Computed Young's modulus, heat capacity at 300 K and lattice parameter a across crystals with the fcc structure

Here are 12 crystals with the fcc structure with their Young's modulus, heat capacity at 300 K and lattice parameter a, all calculated with PET-OMAD-S in UPET 0.3.1.

| crystal | Young's modulus (GPa) | isobaric heat capacity at 300 K (J/(K·mol of atoms)) | a (Å) |
|---|---|---|---|
| Au | 50.2 | 26 | 4.08 |
| Sr | 16.2 | 25 | 5.92 |
| Ca | 21.6 | 25 | 5.45 |
| Re | 388.4 | 25 | 3.88 |
| Y | 57.5 | 25 | 4.98 |
| Pd | 92.2 | 25 | 3.87 |
| Ir | 637.1 | 24 | 3.83 |
| Tc | 262.9 | 24 | 3.83 |
| Mn | 217.8 | 24 | 3.46 |
| Rh | 438.9 | 24 | 3.78 |
| Li | 16.6 | 23 | 4.32 |
| Fe | 486.3 | 23 | 3.40 |

Crystals with a higher Young's modulus mostly have a smaller lattice parameter a, though not without exception. Compare Ir with Mn. The Young's modulus is 637.1 GPa for Ir and 217.8 GPa for Mn. The lattice parameter a is 3.83 Å and 3.46 Å. So Ir has the higher Young's modulus and yet the larger lattice parameter a. Of all the crystals here, Ir comes out with the highest Young's modulus (637.1 GPa), while Sr has the lowest (16.2 GPa).